None of the values below were measured. The formation energy and minimum optical phonon frequency of these 14 crystals that contain arsenic were calculated with PET-OMAD-S in UPET. The mean atomic mass is not a result of the calculations. It follows directly from the chemical formula.

```
crystal	structure	mean atomic mass (u)	formation energy (eV/atom)	min. optical phonon at Γ (cm⁻¹)
Nb3AsP2	C2	69.26	-0.9754	117
Li2Mg3As2S	P4/mmm	33.59	-0.7696	79
KNaMg2As2	P4mm	43.42	-0.6451	87
GaIn5As6	Pm	91.11	-0.2057	38
In8AsP7	Fmm2	75.64	-0.2022	58
Al3Sb2As	I-4m2	66.56	-0.2001	61
Ta2Nb3As5	R-3m	101.52	-0.1939	-42
CdSiAs2	Aem2	72.58	-0.0582	32
MgZn5As4	P-42m	65.09	-0.0226	-58
Zn3GaAs2P	P-6m2	63.81	-0.0047	-68
MgCd5As4	P-42m	88.60	0.0228	-61
Ga5Sb4As	P4/mmm	91.06	0.1169	-35
InBAsP	P3m1	57.88	0.1300	-25
Zn3Ag3AsP2	P-6	72.96	0.1640	-107
```

Looking at minimum optical phonon frequency alone, Nb3AsP2 leads with 117 cm⁻¹, and Zn3Ag3AsP2 trails with -107 cm⁻¹. As a rule, the formation energy falls as the minimum optical phonon frequency rises in this table. The tendency has exceptions, among them InBAsP and MgZn5As4. Although the minimum optical phonon frequency of InBAsP is higher, at -25 cm⁻¹ against -58 cm⁻¹, its formation energy is higher: 0.1300 eV/atom against -0.0226 eV/atom. For minimum optical phonon frequency, the 3 crystals that contain zinc average -78 cm⁻¹, against 28 cm⁻¹ for the others. In the table below, a negative phonon frequency is the usual shorthand for an imaginary one, and an imaginary frequency means the structure is not stable in this form.